### Table of mean nearest-neighbour distance, density of states near the Fermi level, product of resistivity and mean free path and Drude plasma energy for crystals of space group F-43m that contain silver

Listed below are 6 crystals of space group F-43m that contain silver with their mean nearest-neighbour distance, density of states near the Fermi level, product of resistivity and mean free path and Drude plasma energy, as obtained from r2SCAN calculations in the unnamed code.

| crystal | mean nearest-neighbour distance (Å) | DOS within 0.2 eV of the Fermi level (states/eV per atom) | resistivity × mean free path (×10⁻¹⁶ Ω m²) | Drude plasma energy (eV) |
|---|---|---|---|---|
| TiAgPtRu | 2.71 | 0.86 | 10.2 | 4.5 |
| GaAgPtRu | 2.69 | 0.86 | 7.8 | 5.2 |
| AlAgPtRu | 2.68 | 0.85 | 7.8 | 5.2 |
| TiCu4Ag | 2.55 | 0.66 | 10.4 | 3.7 |
| Cu4AgSn | 2.61 | 0.38 | 9.4 | 6.8 |
| InCu4Ag | 2.60 | 0.36 | 9.2 | 7.1 |

Where the density of states near the Fermi level is higher, the mean nearest-neighbour distance is mostly larger as well. An exception is TiCu4Ag: its density of states near the Fermi level is higher than that of Cu4AgSn (0.66 states/eV per atom against 0.38 states/eV per atom), but its mean nearest-neighbour distance is smaller (2.55 Å against 2.61 Å). TiCu4Ag has the smallest mean nearest-neighbour distance in the table, at 2.55 Å. The largest mean nearest-neighbour distance, 2.71 Å, is found for TiAgPtRu.